Density, volume per atom and minimum direct gap of crystals that contain magnesium

Listed here are 9 crystals that contain magnesium with their density, volume per atom and minimum direct gap, all calculated at the PBE+U level using SIESTA.

```
crystal	structure	density (g/cm³)	volume per atom (Å³)	minimum direct gap (eV)
CsMgF3	cubic perovskite	4.669	15.24	6.688
Mg2TiO4	spinel	3.434	11.09	4.552
Mg2SiO4	spinel	3.421	9.76	4.522
Mg2CrWO8	Amm2	4.286	13.32	2.764
Mg2CrMoO8	Amm2	3.390	13.25	2.753
Mg2CrSO8	Amm2	2.964	12.17	2.745
Mg2CrSeO8	Amm2	3.329	12.78	2.603
MgSeO4	Cmcm	3.616	12.80	2.312
Mg2SnO4	spinel	4.609	11.91	1.719
```

The values give no clear sign that density and minimum direct gap are connected in this set. Although their densities are close, at 4.669 g/cm³ for CsMgF3 and 4.609 g/cm³ for Mg2SnO4, the minimum direct gaps differ clearly: 6.688 eV against 1.719 eV.